Table of density of states near the Fermi level and maximum atomic spin moment for bismuth-doped crystals

The calculations covered 7 bismuth-doped crystals. They were done in VASP 6.6.1 with PBE+D3(BJ). The table records the density of states near the Fermi level and maximum atomic spin moment for each.

| crystal | crystal structure | defect | DOS within 0.4 eV of the Fermi level (states/eV per atom) | max. spin moment of an atom (μB) |
|---|---|---|---|---|
| VMoSeS3 | P3m1 | Bi-doped, cell of 24 atoms | 0.354 | 0.00 |
| VWS4 | P-6m2 | Bi-doped, cell of 24 atoms | 0.354 | 0.00 |
| VWTe2S2 | P3m1 | Bi-doped, cell of 24 atoms | 0.372 | 0.96 |
| VWSe2S2 | P3m1 | Bi-doped, cell of 24 atoms | 0.504 | 0.70 |
| VMoSe2S2 | P3m1 | Bi-doped, cell of 24 atoms | 0.535 | 0.65 |
| VMoSe4 | P-6m2 | Bi-doped, cell of 24 atoms | 0.545 | 0.85 |
| ScVTe2Se2 | P-6m2 | Bi-doped, cell of 24 atoms | 0.722 | 0.99 |

We saw a tendency in the table. Where the maximum atomic spin moment was larger, the density of states near the Fermi level was mostly higher too. The tendency failed for Bi-doped VWTe2S2 and Bi-doped VMoSe2S2. Bi-doped VWTe2S2 had a larger maximum atomic spin moment (0.96 μB against 0.65 μB). But its density of states near the Fermi level of 0.372 states/eV per atom was lower than the 0.535 states/eV per atom of Bi-doped VMoSe2S2.